This table covers 9 films that contain cadmium and gives ionisation energy, minimum direct gap and electron affinity for each. The values come from revTPSS calculations run in VASP 6.6.1. All crystal structures had been relaxed with r2SCAN before these calculations.

```
crystal            crystal structure    film  ionisation energy (eV)  minimum direct gap (eV)  electron affinity (eV)
CdF2(111)                   fluorite  15.6 Å                     8.2                      3.6                    4.87
CdGeAs2(110)                   I-42d   6.3 Å                     5.2                      0.6                    4.64
CdHgS2(100)                   Pmn2_1  12.7 Å                     5.7                      1.2                    4.48
Cd3Se2S(010)                  Cmc2_1  11.0 Å                     5.8                      1.4                    4.38
Cd2SeS(100)                   Pmn2_1   8.6 Å                     5.9                      1.7                    4.19
CdSe(11-20)                 wurtzite   8.6 Å                     5.9                      1.7                    4.14
HgCdTe2(11-20)                   R3m   9.4 Å                     5.2                      1.1                    4.05
MgCd2Te2Se(11-20)               P3m1   8.9 Å                     5.6                      2.0                    3.63
CsCdBr3(10-10)              P6_3/mmc   6.6 Å                     5.8                      3.5                    2.26
```

No crystal in the table exceeds CdF2(111) in electron affinity, at 4.87 eV. None falls below CsCdBr3(10-10), at 2.26 eV. Electron affinity and minimum direct gap show no clear relation in this table.